In this example we look at 8 crystals of space group Imm2 that contain sulfur. For each of them the table gives the lattice parameter c and mean nearest-neighbour distance, all calculated with GFN1-xTB using tblite.

| crystal | c (Å) | mean nearest-neighbour distance (Å) |
|---|---|---|
| Ti2SeS | 5.797 | 2.58 |
| ZrW3Se2S6 | 5.752 | 2.45 |
| TaMo3S8 | 5.644 | 2.45 |
| NbMo3S8 | 5.642 | 2.44 |
| TaNbMo2S8 | 5.626 | 2.44 |
| W3MoS8 | 5.567 | 2.42 |
| TiW3Se2S6 | 5.578 | 2.41 |
| NbW3S8 | 5.546 | 2.41 |

If we sort the table by lattice parameter c, Ti2SeS comes out on top with 5.797 Å, and NbW3S8 sits at the bottom with 5.546 Å. The lattice parameter c and the mean nearest-neighbour distance generally go up together here: where the lattice parameter c is larger, the mean nearest-neighbour distance is usually larger too. An exception can be found in TiW3Se2S6 and W3MoS8. With 5.578 Å, TiW3Se2S6 has a larger lattice parameter c than W3MoS8 with 5.567 Å, yet its mean nearest-neighbour distance (2.41 Å) is smaller than the mean nearest-neighbour distance of W3MoS8 (2.42 Å). It can also help to split the table into groups. The 3 crystals that contain selenium have a mean lattice parameter c of 5.709 Å, while the rest have a mean of 5.605 Å.